## Crystals that contain aluminium: calculated minimum direct gaps

The following table reports calculated values of the minimum direct gaps for 8 crystals that contain aluminium, obtained at the revPBE level in FLEUR MaX-R8.1. The geometries entering these calculations stem from an earlier relaxation with PBEsol. Mean atomic masses are included for reference and follow from the formulas rather than from any calculation.

| crystal | structure | mean atomic mass (u) | minimum direct gap (eV) |
|---|---|---|---|
| AlInSbAs | Pmm2 | 84.62 | 0.31 |
| Al2SbP | R3m | 51.67 | 0.50 |
| AlInAsP | Pmm2 | 61.92 | 1.21 |
| LuAlIn2O6 | R3 | 52.76 | 2.74 |
| GaAlN2 | R-3m | 31.18 | 2.96 |
| ScAlIn2O6 | R3 | 39.76 | 3.12 |
| AlB2N3 | I-4m2 | 15.10 | 3.61 |
| Y3AlO6 | R3 | 38.97 | 4.90 |

Of the crystals in the table, Y3AlO6 has the largest minimum direct gap, at 4.90 eV, while AlInSbAs has the smallest, at 0.31 eV. In most of these crystals a higher mean atomic mass is matched by a smaller minimum direct gap, although this holds as a tendency rather than a rule.

A counterexample is provided by AlInAsP, whose mean atomic mass is higher than that of Al2SbP (61.92 u against 51.67 u) while its minimum direct gap is larger (1.21 eV against 0.50 eV). Those 3 crystals in the table that contain oxygen show a mean minimum direct gap of 3.59 eV, the rest one of 1.72 eV.